**Survey of work function and density of states near the Fermi level across films with (111) faces**

Calculations with PBEsol in VASP 6.6.1 provided the work function and density of states near the Fermi level of 7 films with (111) faces, which are presented in the following table. All structures were first relaxed using PBE, and the present calculations were performed on these relaxed structures.

```
crystal         crystal structure                     film  work function (eV)  DOS within 0.2 eV of the Fermi level (states/eV per atom)
CoSi2(111)                      –  12 Å, Si at the surface                 5.1                                                      0.535
ZrIr3(111)                      –   9 Å, Ir at the surface                 4.8                                                      1.131
NbZn3(111)             Cu3Au type                    6.8 Å                 4.2                                                      0.966
Cu3Pt(111)             Cu3Au type                    8.6 Å                 5.1                                                      0.375
Nb2Rh3Ir3(111)                  –   9 Å, Rh at the surface                 5.0                                                      0.908
Co(111)                       fcc                   10.2 Å                 5.1                                                      1.168
ScBe3B2(111)                    –  11 Å, Sc at the surface                 3.8                                                      0.385
```

The data do not indicate a systematic dependence of the work function on the density of states near the Fermi level.